### Values of density and mean nearest-neighbour distance in a set of crystals that contain hafnium

We calculated the density and mean nearest-neighbour distance of 8 crystals that contain hafnium with LDA, using GPAW, and list them in the following table. Mean atomic masses follow directly from the formulas and are not calculation results. LDA usually gives volumes slightly smaller than measured, and so densities slightly too high.

```
crystal,structure,density (g/cm³),mean atomic mass (u),mean nearest-neighbour distance (Å)
ZrHf2TiO8,Immm,7.4,52.01,1.995
Hf3NbSe8,C2/m,7.7,105.01,2.567
HfTiC2,P3m1,8.0,62.59,2.128
Hf3TiO8,Pmmm,8.4,59.28,2.015
HfC,P6_3mc,11.4,95.25,2.155
Hf3Cu4Ge2,P-62m,11.7,103.88,2.478
Hf2AsC,R-3m,12.2,110.98,2.398
Hf4C3N,Pm-3m,13.4,95.50,2.276
```

- Values of mean nearest-neighbour distance range from 1.995 Å for ZrHf2TiO8 to 2.567 Å for Hf3NbSe8.
- The mean nearest-neighbour distance is usually larger where the mean atomic mass is higher.
- Exceptions exist. One is Hf2AsC, whose mean atomic mass of 110.98 u is higher than the 105.01 u of Hf3NbSe8, while its mean nearest-neighbour distance of 2.398 Å is smaller than the 2.567 Å of Hf3NbSe8.